Results for crystals that contain molybdenum: shear modulus and elastic constant C33

The table lists 8 crystals that contain molybdenum with their shear modulus and elastic constant C33. We calculated these values with r2SCAN+rVV10, using VASP.

```
crystal  structure  shear modulus (GPa)  C33 (GPa)
MoAsBr         R3m                32.30      55.44
MoTeSe         R3m                29.66      43.34
MoSi2       P6_222               166.90     453.53
WMoTe4       P-6m2                30.89      43.81
W3MoSe8      P-6m2                36.58      47.94
MoSe2     P6_3/mmc                34.48      47.29
MoSeS        P-3m1                29.54      38.83
MoTeS          R3m                33.19      49.82
```

Among these crystals, the elastic constant C33 is highest for MoSi2 (453.53 GPa). It is lowest for MoSeS (38.83 GPa). Crystals with a higher elastic constant C33 tend to have a higher shear modulus. The trend is not strict. An exception appears for MoAsBr and W3MoSe8. Their elastic constants C33 are 55.44 GPa and 47.94 GPa, so the elastic constant C33 of MoAsBr is higher. Their shear moduli are 32.30 GPa and 36.58 GPa, so the shear modulus of MoAsBr is lower.